For 7 crystals of three elements, the minimum direct gap, effective electron mass and effective hole mass below were computed with AK13 using VASP. Each structure was first relaxed with HSE06. Mean atomic mass comes from the formula, not from the calculations.

| crystal | structure | minimum direct gap (eV) | electron mass (mₑ) | mean atomic mass (u) | hole mass (mₑ) |
|---|---|---|---|---|---|
| GaBiO3 | Cm | 4.13 | 0.51 | 65 | 1.3 |
| HgPbS2 | P-4m2 | 1.77 | 0.43 | 118 | 1.0 |
| CaSn2O5 | C2/c | 2.89 | 0.43 | 45 | 2.4 |
| HgPbTe2 | P-4m2 | 1.22 | 0.29 | 166 | 0.8 |
| InAlN2 | P3m1 | 1.80 | 0.23 | 42 | 0.7 |
| AlInAs2 | P3m1 | 1.65 | 0.14 | 73 | 0.3 |
| InAlSb2 | P3m1 | 1.15 | 0.10 | 96 | 0.2 |

The effective hole mass ranges from 0.2 mₑ for InAlSb2 to 2.4 mₑ for CaSn2O5. In most pairs of crystals, the one with the larger effective hole mass also has the larger effective electron mass. The trend fails for CaSn2O5 against GaBiO3. With the larger effective hole mass (2.4 mₑ against 1.3 mₑ), CaSn2O5 has the smaller effective electron mass (0.43 mₑ against 0.51 mₑ).